Formation energy, static permittivity and electronic permittivity of crystals that contain calcium, calculated values

The following table holds 7 crystals that contain calcium together with their formation energy, static permittivity and electronic permittivity, all calculated by me with PBEsol in VASP.

| crystal | structure | formation energy (eV/atom) | static relative permittivity | electronic relative permittivity |
|---|---|---|---|---|
| CaTiF6 | Fm-3m | −3.663 | 6 | 2.15 |
| CaLaAlO4 | I4mm | −3.317 | 23 | 4.32 |
| BaCaC2O6 | R-3m | −2.341 | 12 | 2.85 |
| CaSO4 | I4_1/a | −2.284 | 11 | 3.01 |
| Ca2AuBrO2 | R-3m | −2.131 | 9 | 4.41 |
| Na3CaLuSe4 | P-43m | −1.195 | 8 | 4.36 |
| CaGeN2 | I-42d | −0.792 | 15 | 5.66 |

In most cases, the crystal with the higher formation energy also has the higher electronic permittivity. I note an exception in BaCaC2O6 and CaLaAlO4: BaCaC2O6 has the higher formation energy (−2.341 eV/atom, against −3.317 eV/atom for CaLaAlO4), while its electronic permittivity of 2.85 is lower than the 4.32 of CaLaAlO4.

These results say nothing about whether each crystal can be made. A few exist only on paper.